# Notes on defect formation energy, maximum shift of a host atom and outward shift of the neighbours of point defects in crystals that contain aluminium

The table below lists the defect formation energy, maximum shift of a host atom and outward shift of the neighbours of 9 point defects in crystals that contain aluminium, which I calculated with SevenNet-l3i5+D3(BJ) in SevenNet.

```
crystal    crystal structure                                             defect  defect formation energy (eV)  max. shift of a host atom (Å)  mean outward shift of neighbours (Å)
AlF3                    R-3c                        F vacancy, cell of 31 atoms                           6.7                          0.113                                   0.1
AlP                 wurtzite                       Al vacancy, cell of 35 atoms                           3.8                          0.289                                  −0.3
Al2AsP                 P-4m2                Al-on-As antisite, cell of 32 atoms                           3.2                          0.106                                   0.1
AlGa7As8                  Pm         As vacancy (site 5 of 6), cell of 31 atoms                           2.7                          0.873                                  −0.4
Al5GaN6                   Cm  Ga-on-Al antisite (site 1 of 5), cell of 36 atoms                           1.9                          0.060                                   0.1
GaAlN2                    Cm  Ga-on-Al antisite (site 2 of 3), cell of 36 atoms                           1.9                          0.062                                   0.1
ScAlIn2O6                 R3                Al-on-Sc antisite, cell of 40 atoms                           1.6                          0.161                                  −0.1
Al4TeSeS2               P3m1         Al vacancy (site 4 of 4), cell of 31 atoms                           0.4                          1.917                                  −0.2
InAlN2                 I-42d                Al-on-In antisite, cell of 32 atoms                          −2.5                          0.195                                  −0.2
```

The maximum shift of a host atom ranges from 0.060 Å for the Ga-on-Al antisite in Al5GaN6 to 1.917 Å for the Al vacancy in Al4TeSeS2. As a rule in this table, a larger outward shift of the neighbours goes together with a smaller maximum shift of a host atom. The Al vacancy in Al4TeSeS2 and the Al vacancy in AlP go against this. The Al vacancy in Al4TeSeS2 has the larger outward shift of the neighbours of the two, −0.2 Å compared with −0.3 Å, but its maximum shift of a host atom, 1.917 Å, is larger than the 0.289 Å of the Al vacancy in AlP.

Defect energies are for neutral defects, with atoms exchanged with the pure elements.